The density and effective electron mass of crystals of space group R-3m

For 9 crystals of space group R-3m, we calculated the density and effective electron mass with PBEsol, using GPAW. The results are collected in the table below.

```
crystal    density (g/cm³)  electron mass (mₑ)
K4CdAs2                2.7                0.23
NaBrF2                 3.2                0.90
AlCuS2                 3.5                0.38
KNaI2O8                3.5                0.60
BaZnCl2F2              3.8                0.67
RbYF4                  4.2                0.52
NaScSe2                4.2                0.62
MgPbS2                 5.7                0.29
CsLuSe2                6.4                0.41
```

Looking at the density, the largest value belongs to CsLuSe2 (6.4 g/cm³) and the smallest to K4CdAs2 (2.7 g/cm³). The effective electron mass and the density do not appear to be related in any systematic way here.